Electron affinity and band gap of films with (100) faces

revPBE calculations in SIESTA supplied the electron affinity and band gap of the 7 films with (100) faces in the following table. Geometries were taken from a prior relaxation with PBE.

| crystal | crystal structure | film | electron affinity (eV) | band gap (eV) |
|---|---|---|---|---|
| Zn2CdSeS2(100) | Imm2 | 4.0 Å | 2.9 | 2.76 |
| ZrO2(100) | Pca2_1 | 10.6 Å | 2.9 | 3.75 |
| YSc4N5(100) | C2/m | 14.1 Å | 3.0 | 0.31 |
| Al2GaAs3(100) | I-4m2 | 4.1 Å | 3.4 | 1.91 |
| TaVO5(100) | Pmn2_1 | 7.5 Å | 4.5 | 1.96 |
| ZnSiO3(100) | C2/m | 19.9 Å | 4.6 | 1.59 |
| SiGeO4(100) | Cmmm | 6.1 Å | 5.0 | 3.02 |

ZrO2(100) shows the largest band gap in the table (3.75 eV), YSc4N5(100) the smallest (0.31 eV). The band gap and the electron affinity show no evident connection here.